**Table of outward shift of the neighbours, maximum shift of a host atom and defect formation energy for point defects in crystals that contain silicon**

Listed here are the outward shift of the neighbours, maximum shift of a host atom and defect formation energy of 9 point defects in crystals that contain silicon. Each value was computed with PBE in GPAW.

```
crystal,crystal structure,defect,mean outward shift of neighbours (Å),max. shift of a host atom (Å),defect formation energy (eV)
Si,Ia-3,"Si vacancy, cell of 31 atoms",-0.4,1.13,1.9
Si2GeSn,P3m1,"Si-on-Ge antisite, cell of 36 atoms",0.0,0.05,0.1
Co3IrSi3Ge,R3,"Si-on-Ir antisite, cell of 32 atoms",-0.1,0.32,3.2
Si3Ge,P3m1,"Si-on-Ge antisite, cell of 36 atoms",0.0,0.05,-0.1
SiSnC2,P3m1,"Sn vacancy (site 2 of 2), cell of 31 atoms",0.1,0.12,5.4
W2MoSi6,C222,"Mo vacancy, cell of 35 atoms",-0.1,0.12,2.5
SiC,P6_3mc,"Si-on-C antisite (site 2 of 2), cell of 32 atoms",0.2,0.31,5.2
Co4Si3Ge,R3,"Si-on-Ge antisite, cell of 32 atoms",0.0,0.04,-0.9
SiGe2Sn,P-4m2,"Si-on-Ge antisite, cell of 32 atoms",0.0,0.05,0.1
```

Most pairs of crystals follow one pattern. The one with the higher defect formation energy also has the larger maximum shift of a host atom. Compare the Sn vacancy in SiSnC2 and the Si vacancy in Si. The defect formation energy is higher for the Sn vacancy in SiSnC2 (5.4 eV) than for the Si vacancy in Si (1.9 eV). The maximum shift of a host atom is smaller for the Sn vacancy in SiSnC2 (0.12 Å) than for the Si vacancy in Si (1.13 Å). The 5 crystals that contain germanium have a mean defect formation energy of 0.5 eV. The rest average 3.8 eV. All defects here are neutral. The energies refer to exchange of atoms with the pure elements.